Crystals of four elements: effective electron mass, effective hole mass and band gap

I ran MS2 calculations in VASP 6.6.1 on 8 crystals of four elements, and the table below collects their effective electron mass, effective hole mass and band gap. I used structures that had already been relaxed with r2SCAN. The column for mean atomic mass is derived from each formula, not computed.

```
crystal,structure,electron mass (mₑ),mean atomic mass (u),hole mass (mₑ),band gap (eV)
CsSnIBr2,P4/mmm,0.070,107.7,0.045,0.328
AlGa2SbAs2,Cm,0.074,73.0,0.151,0.958
K2VAgS4,Fddd,5.960,45.7,1.259,1.640
CsSnBr2Cl,P4/mmm,0.120,89.4,0.065,0.574
Ga2BAsP2,I-4m2,0.361,47.9,0.237,0.873
Cd12TeSeS10,P1,0.136,78.2,0.404,1.090
AlGa2In2P5,C2,0.219,55.1,0.259,1.774
LaHfNO2,Pmma,0.513,72.7,0.610,1.451
```

On the whole, the effective hole mass follows the effective electron mass: a larger effective electron mass mostly comes with a larger effective hole mass. Compare Ga2BAsP2 with Cd12TeSeS10: Ga2BAsP2 has the larger effective electron mass (0.361 mₑ versus 0.136 mₑ), but an effective hole mass (0.237 mₑ) that is smaller than that of Cd12TeSeS10 (0.404 mₑ). K2VAgS4 has the largest effective hole mass here (1.259 mₑ), while CsSnIBr2 has the smallest (0.045 mₑ).